Table entries give the Fermi velocity and mean nearest-neighbour distance for 6 crystals that contain silicon. These values come from PBE calculations carried out in VASP. Mean atomic masses are taken from the formula of each crystal.

```
crystal,structure,mean Fermi velocity (×10⁵ m/s),mean nearest-neighbour distance (Å),mean atomic mass (u)
ZrHfSiC,P4/mmm,4.3,2.5232,77.45
FeSi2,fluorite,4.2,2.3329,37.34
MnSi,CsCl type,3.9,2.4215,41.51
TaSi,I4_1md,2.5,2.5818,104.52
PtMoSi,half-Heusler,2.4,2.5640,106.37
ZrSiGe2,P3m1,2.0,2.5125,66.14
```

The mean nearest-neighbour distance ranges from 2.3329 Å for FeSi2 to 2.5818 Å for TaSi. Crystals with a larger mean nearest-neighbour distance tend to have a higher mean atomic mass as well. TaSi and PtMoSi run against this tendency. TaSi has the larger mean nearest-neighbour distance (2.5818 Å against 2.5640 Å), yet its mean atomic mass is lower (104.52 u against 106.37 u).